We calculated the minimum direct gaps of 18 crystals that contain titanium with LDA as implemented in GPAW 26.7.0, and the table that follows reports the values obtained. The geometries entering the calculations had been obtained earlier by relaxation with PBE. No calculation was needed for the mean atomic mass, which is obtained directly from the chemical formula.

```
crystal,structure,minimum direct gap (eV),mean atomic mass (u)
ZrTi2Pb3O9,P4mm,2.746,64
TiO2,P4_2/mnm,1.773,27
CdTiO3,R-3,2.857,42
BaSrTi2O6,I4mm,1.756,42
Ti4SN4O,Cm,1.930,30
TiCoSb,half-Heusler,1.703,76
Ti5SnN8,R-3m,0.779,34
Ba2HfTiO6,P4mm,2.376,60
TiO2,I4_1/amd,2.348,27
TiSnO4,Pnc2,2.764,38
Li2TiMoO6,R3,2.683,25
TiGeO4,F-43m,4.118,31
Zr2TiPb3O9,Amm2,2.727,66
TiSn3O8,Immm,1.388,44
BaSrTi2O6,Fm-3m,1.696,42
MgTi2O5,Cmcm,2.699,25
Na2TiMoO6,Pmm2,1.462,29
Ti2GeO6,C2,3.576,29
```

Sorting the crystals by minimum direct gap does not bring their mean atomic mass into any recognizable order. It should be kept in mind that such calculations cannot tell whether each of these crystals can be made, and several are known only on paper.